This table covers 6 crystals of space group R3c. For each one it gives the shear modulus, effective hole mass and lattice parameter c. We calculated these with PBE, using VASP.

| crystal | shear modulus (GPa) | hole mass (mₑ) | c (Å) |
|---|---|---|---|
| ZnSiS3 | 26.1 | 0.656 | 16.250 |
| TaAgS3 | 17.9 | 0.891 | 17.219 |
| ScAlO3 | 97.8 | 1.103 | 13.314 |
| ScInO3 | 68.1 | 1.829 | 14.639 |
| MgTiO3 | 77.0 | 1.911 | 13.895 |
| AlInO3 | 94.4 | 2.682 | 13.516 |

The shear modulus is highest for ScAlO3, at 97.8 GPa. It is lowest for TaAgS3, at 17.9 GPa. If we sort the crystals by lattice parameter c, we get the exact reverse of the order by shear modulus. There is no exception.